### Films with (11-20) faces and their ionisation energy, electron affinity and band gap

Calculations with GPAW at the HSE06@PBE level furnish the ionisation energy, electron affinity and band gap of the 8 films with (11-20) faces collected in the following table. The calculations start from structures that had been relaxed with PBEsol.

```
crystal         crystal structure                    film  ionisation energy (eV)  electron affinity (eV)  band gap (eV)
AlGaSbP(11-20)                  –  8 Å, Sb at the surface                     4.5                     3.8           0.66
Ga3AlN4(11-20)               P3m1                   6.3 Å                     6.8                     3.4           3.31
Si5Ge(11-20)                 P3m1         3.9 Å, H-capped                     5.5                     2.6           2.84
CdTe(11-20)              wurtzite                  13.8 Å                     5.7                     3.7           2.07
Zn2TeSe(11-20)                R3m                   6.2 Å                     5.9                     3.5           2.45
InAlSb2(11-20)               P3m1                  11.2 Å                     5.0                     3.7           1.33
GaInP2(11-20)                 R3m                   8.0 Å                     5.7                     3.7           1.96
Al2AsP(11-20)                P3m1                  15.7 Å                     5.8                     3.6           2.26
```

- On the whole, crystals with a larger electron affinity have a smaller band gap, though the tendency is not without exceptions.
- Compare Ga3AlN4(11-20) with Si5Ge(11-20): the electron affinity is larger for Ga3AlN4(11-20) (3.4 eV, against 2.6 eV), whereas the band gap is larger (3.31 eV, against 2.84 eV).
- No crystal in the table exceeds AlGaSbP(11-20) in electron affinity (3.8 eV), and none falls below Si5Ge(11-20) (2.6 eV).